**Results for point defects in crystals that contain carbon, distance to the site's neighbours and change in volume per atom**

This table covers 11 point defects in crystals that contain carbon. For each, the distance to the site's neighbours and change in volume per atom were computed with MACE-MPA-0. MACE 0.3.16 was used.

```
crystal	crystal structure	defect	mean distance to neighbours (Å)	change in volume (%)
Cr2AlC	P6_3/mmc	25% V	2.03	2.8
Sc4C3	I-43d	As-doped, cell of 28 atoms	2.53	3.6
Ti5CN4	I4/m	W-doped, cell of 30 atoms	2.14	0.0
TiTa3NbC5	R3m	11.1% Pb	2.35	2.5
SiC	zinc blende	Nb-doped, cell of 54 atoms	2.06	1.7
TiTa2NbC4	Cmmm	25% B	2.26	2.4
Ca3TeC	Pm-3m	25% As	3.47	-2.6
TaSiC2	P3m1	N-doped, cell of 36 atoms	2.09	-0.8
TaNbC2	P-3m1	16.7% Zr	2.32	1.2
SnC	zinc blende	12.5% B	1.86	-6.7
AgBC4N4	P-43m	Al-doped, cell of 40 atoms	1.94	5.0
```

Between change in volume per atom and distance to the site's neighbours, no clear connection appears in this table.